The table lists the density and volume per atom of 6 crystals that contain terbium, calculated with SevenNet-0 in SevenNet. The formula alone fixes the mean atomic mass, so it is not a calculated result.

```
crystal             density (g/cm³)  volume per atom (Å³)  mean atomic mass (u)
TbVO4 (I4_1/amd)               5.44                13.936                 45.64
TbY2ClO4 (P4/mmm)              5.25                17.253                 54.52
TbAs (rock salt)               7.73                25.107                116.93
Tb3Al (Cu3Au type)             7.69                27.201                125.94
TbTe2 (P4/nmm)                 7.79                29.417                138.04
TbBi (rock salt)               9.49                32.178                183.95
```

The density peaks at 9.49 g/cm³ for TbBi and bottoms out at 5.25 g/cm³ for TbY2ClO4. In most pairs of crystals, the one with the larger volume per atom also has the higher density. TbY2ClO4 breaks the pattern relative to TbVO4. Its volume per atom is larger (17.253 Å³ against 13.936 Å³), and still its density is lower (5.25 g/cm³ against 5.44 g/cm³). We obtain the density as mean atomic mass over volume per atom. For a mass in u and a volume in Å³, the factor 1.6605 converts the result to g/cm³.